Set out below are the net spin moment per atom and formation energy of 12 crystals of space group P-3m1. Every value was calculated with VASP 6.6.1, using PBE.

```
crystal      net moment per atom (μB)  formation energy (eV/atom)
Rb2RuF6                         0.222                      -2.342
CaMn3Te4                        1.635                      -0.438
AlCoIr2                         0.000                      -0.288
MnNiAs2                         0.584                      -0.265
TaBeNi3Mo                       0.000                      -0.243
Mn3Ga2InNi6                     1.019                      -0.223
Ti3Ni2                          0.459                      -0.140
Mn3Co2Ni                        2.188                      -0.036
CoRu4                           0.288                       0.050
Ni2Pd                           0.547                       0.067
NiCu3Ru2                        0.115                       0.162
Hg3Ru9B2C                       0.319                       0.351
```

For the other crystals the mean net spin moment per atom is 0.244 μB, while for the 4 that contain manganese it is 1.357 μB. Knowing the net spin moment per atom of a crystal in this set would tell one little about its formation energy.